The rows hold 10 crystals that contain barium. Their minimum direct gaps are calculated values, obtained with r2SCAN in GPAW 26.7.0. Before these calculations, each structure was relaxed with PBE. Mean atomic mass comes from the formula alone, not from the calculations.

| crystal | structure | mean atomic mass (u) | minimum direct gap (eV) |
|---|---|---|---|
| BaCaYNbO6 | F-43m | 46 | 3.5 |
| BaTiO3 | P4mm | 47 | 2.8 |
| BaTi2PbO6 | I4mm | 54 | 2.6 |
| Ba2HfTiO6 | P4/mmm | 60 | 2.3 |
| Ba2NaLiP2 | P-62m | 61 | 1.1 |
| BaSrHf2O6 | I-42m | 68 | 4.4 |
| Ba2NaLiAs2 | P-62m | 76 | 1.1 |
| Ba2NaLiSb2 | P-62m | 91 | 1.1 |
| BaCd2TeC | P3m1 | 100 | 0.2 |
| Ba2NaLiBi2 | P-62m | 120 | 0.9 |

BaSrHf2O6 has the largest minimum direct gap in the table, 4.4 eV. BaCd2TeC has the smallest minimum direct gap, 0.2 eV. Crystals with a larger minimum direct gap tend to have a lower mean atomic mass. BaSrHf2O6 and BaTi2PbO6 go against this. BaSrHf2O6 has the larger minimum direct gap (4.4 eV against 2.6 eV) but the higher mean atomic mass (68 u against 54 u).